Crystals that contain selenium: band gaps

We calculated the band gaps of 10 crystals that contain selenium with PBEsol. The runs were done in Quantum ESPRESSO. The table shows the results. The geometries used here were relaxed with another method, r2SCAN. Mean atomic mass is fixed by the formula. It is not an output of the calculations.

```
crystal           mean atomic mass (u)  band gap (eV)
CdSnSe2 (P4/mmm)                 97.27          0.000
InAgSe2 (I-42d)                  95.16          0.000
In2Se3 (R-3c)                    93.31          0.000
Zr3HfSe8 (C222)                  90.33          0.000
KAg3Se2 (C2/m)                   86.77          0.000
Zr3HfSe7S (C2)                   86.42          0.204
GaAgSe2 (I-42d)                  83.88          0.261
SrSe (rock salt)                 83.30          2.125
Sr4SeS3 (Pm-3m)                  65.70          2.306
Mg3HgSe2S2 (Cm)                  61.95          1.220
```

The mean atomic mass and the band gap tend to move in opposite directions. A higher mean atomic mass mostly goes with a smaller band gap. SrSe is an exception. Its mean atomic mass is higher than that of Mg3HgSe2S2 (83.30 u against 61.95 u). But its band gap is larger: 2.125 eV against 1.220 eV. Among the crystals, 3 contain sulfur. On average, their band gap is 1.243 eV. The remaining crystals average 0.341 eV. For GaAgSe2, the mean atomic mass is 83.88 u and the band gap is 0.261 eV. For SrSe, they are 83.30 u and 2.125 eV. So the mean atomic mass matches closely, but the band gap clearly differs.